The table below covers 12 crystals of space group P4/mmm that contain aluminium. For each one it gives the elastic constant C12 and Debye temperature as I computed them with PET-OMat-S in UPET.

```
crystal      C12 (GPa)  elastic Debye temperature (K)
MnAl2              3.6                         556.90
Al4CuIr           33.7                         367.08
Mn2ZnAl           39.9                         500.23
GaAlAs2           76.2                         308.97
AlFeNi2           92.5                         474.04
Al5FeCu4         112.9                         392.45
Al4Ni3Ag         113.6                         423.96
Ti4Al3CoCu8      120.8                         340.50
Al4CoNiCu2       121.5                         457.18
Al6CoPtIr4       122.6                         383.70
Al5Ni4Pt         142.8                         412.69
AlNi6Pt          159.8                         418.90
```

The Debye temperature ranges from 308.97 K for GaAlAs2 up to 556.90 K for MnAl2. I can't see any clear relation between the Debye temperature and the elastic constant C12 in this table. These results don't settle whether each crystal can be made, and some of them are purely hypothetical.